For 11 crystals of space group P2/m, the table gives the band gaps as we calculate them with LDA, using Quantum ESPRESSO 7.5. A relaxation with PBE+D3(BJ) provides the crystal structures for these calculations. The formula alone gives the mean atomic mass, so this column is not a calculated result.

| crystal | band gap (eV) | mean atomic mass (u) |
|---|---|---|
| CaMgCl4 | 4.61 | 34.36 |
| MgZnCl4 | 3.96 | 38.58 |
| MgCdCl4 | 3.48 | 46.42 |
| CaCdBr4 | 2.72 | 78.68 |
| PtSnS4 | 0.60 | 73.67 |
| SnSeS | 0.56 | 76.58 |
| NbVSn2S8 | 0.00 | 53.15 |
| ZrHfTa2Te8 | 0.00 | 137.70 |
| ZrTiSe4 | 0.00 | 75.83 |
| HfSnSe2S2 | 0.00 | 86.54 |
| NiPdTe4 | 0.00 | 112.59 |

The mean band gap comes to 4.02 eV for the 3 crystals that contain magnesium and to 0.49 eV for the others. As a tendency, the table pairs a higher mean atomic mass with a smaller band gap. CaCdBr4 and NbVSn2S8 go against this tendency. The mean atomic mass of CaCdBr4 is higher (78.68 u against 53.15 u), yet its band gap is larger (2.72 eV against 0.00 eV).